## A table of outward shift of the neighbours and maximum shift of a host atom for point defects in crystals that contain palladium

Here we look at 10 point defects in crystals that contain palladium. For each of them the table gives the outward shift of the neighbours and maximum shift of a host atom, calculated with EAM in LAMMPS 22 Jul 2025.

| crystal | crystal structure | defect | mean outward shift of neighbours (Å) | max. shift of a host atom (Å) |
|---|---|---|---|---|
| AuPd2 | Immm | Au vacancy, cell of 26 atoms | -0.03 | 0.038 |
| Pd4Pt | R-3m | Pd vacancy (next to 9 Pd and 3 Pt), cell of 34 atoms | -0.05 | 0.057 |
| PdPt | P4/mmm | Pd vacancy, −0.75% biaxial strain in the (001) plane, cell of 31 atoms | -0.06 | 0.059 |
| FeNi4Pd2Pt | Pmm2 | Fe vacancy, −0.5% biaxial strain in the (010) plane, cell of 31 atoms | -0.04 | 0.149 |
| Fe2CoNi4Pd | Pmmm | Ni-on-Fe antisite, cell of 32 atoms | 0.00 | 0.011 |
| Fe6PdPt | P4/mmm | Pt-on-Pd antisite, cell of 32 atoms | -0.02 | 0.024 |
| Pd2Pt | P-3m1 | Pt vacancy, cell of 23 atoms | -0.04 | 0.094 |
| FePd | P4/mmm | Fe vacancy, +1.2% biaxial strain in the (001) plane, cell of 31 atoms | -0.01 | 0.057 |
| Fe4Co3Pd | Im-3m | Fe vacancy, cell of 31 atoms | -0.10 | 0.207 |
| Fe4CoNi2Pd | Amm2 | Pd vacancy, cell of 31 atoms | -0.06 | 0.069 |

If we compare the outward shift of the neighbours with the maximum shift of a host atom, we see a general tendency for a larger outward shift of the neighbours to come with a smaller maximum shift of a host atom. The Fe vacancy in FeNi4Pd2Pt and the Pd vacancy in PdPt are one example that goes against this tendency. The Fe vacancy in FeNi4Pd2Pt has the larger outward shift of the neighbours (-0.04 Å against -0.06 Å), but its maximum shift of a host atom is larger: 0.149 Å against 0.059 Å.